Below you will find 8 crystals of four elements, together with their minimum direct gap, Poisson's ratio, density and mean nearest-neighbour distance. These numbers were calculated using the unnamed plane-wave code and PBEsol+U.

| crystal | structure | minimum direct gap (eV) | Poisson's ratio | density (g/cm³) | mean nearest-neighbour distance (Å) |
|---|---|---|---|---|---|
| HfTiPb2O6 | P4mm | 2.772 | 0.334 | 9.1 | 2.05 |
| Ba2ZrHfO6 | P4/mmm | 3.425 | 0.245 | 7.3 | 2.25 |
| Ba2ZrSnO6 | P4/mmm | 2.644 | 0.245 | 6.7 | 2.24 |
| KLaSn2O6 | P4/mmm | 2.048 | 0.264 | 6.4 | 2.18 |
| KLaZr2O6 | P4/mmm | 3.192 | 0.279 | 5.5 | 2.22 |
| BaCaZr2O6 | Fm-3m | 3.229 | 0.261 | 5.3 | 2.24 |
| Mg3Zn2CdO6 | P31m | 1.556 | 0.360 | 4.6 | 1.99 |
| Mg3Zn2CdSe6 | P31m | 1.552 | 0.351 | 4.3 | 2.50 |

Although KLaSn2O6 and BaCaZr2O6 are almost level in Poisson's ratio (0.264 against 0.261), the minimum direct gap of KLaSn2O6 is 2.048 eV and that of BaCaZr2O6 is 3.229 eV. The Poisson's ratio and the minimum direct gap tend to move in opposite directions in this table, although not without exception. Not every pair follows this. The minimum direct gap of HfTiPb2O6 (2.772 eV) is larger than that of KLaSn2O6 (2.048 eV), even though HfTiPb2O6 has a higher Poisson's ratio, 0.334 against 0.264. Averaged over the 4 crystals that contain zirconium, the Poisson's ratio is 0.258, compared with 0.327 for the remaining crystals.